Table of density and volume per atom for crystals that contain sulfur

Below are density and volume per atom for 12 crystals that contain sulfur. They come from calculations with PET-OMat-S, carried out in UPET 0.3.1. The mean atomic mass is not a calculated result. It follows directly from the formula.

| crystal | density (g/cm³) | volume per atom (Å³) | mean atomic mass (u) |
|---|---|---|---|
| Mg2SeS (P4/mmm) | 3.42 | 19.382 | 40 |
| Mg4Se3S (R3m) | 2.93 | 25.967 | 46 |
| Mg4Cd3Se3S4 (R3m) | 3.65 | 25.981 | 57 |
| BaSr7Zn4S12 (Pm) | 3.94 | 24.524 | 58 |
| SrSnS3 (Amm2) | 3.93 | 25.583 | 61 |
| Ta2NbVS8 (Pmmm) | 5.26 | 20.062 | 64 |
| Sn4SeS3 (Cmmm) | 5.25 | 25.680 | 81 |
| Zr6FeTeS (P-6) | 7.10 | 19.818 | 85 |
| Ge5Te4S (Cm) | 5.56 | 27.050 | 91 |
| InAgTeS (I2_12_12_1) | 5.33 | 29.764 | 96 |
| PtTeS (P3m1) | 8.90 | 22.064 | 118 |
| PbS (P6_3/mmc) | 6.02 | 32.998 | 120 |

In most pairs of crystals, the one with the higher density also has the higher mean atomic mass. The tendency does not hold for Zr6FeTeS and InAgTeS. Although Zr6FeTeS has the higher density, 7.10 g/cm³ compared with 5.33 g/cm³, its mean atomic mass of 85 u is lower than the 96 u of InAgTeS. InAgTeS has the heavier atoms, yet it is less dense than Zr6FeTeS. The volume per atom settles this: 29.764 Å³ for InAgTeS against 19.818 Å³ for Zr6FeTeS. Because density is mass per atom over volume per atom, the larger volume is the whole reason.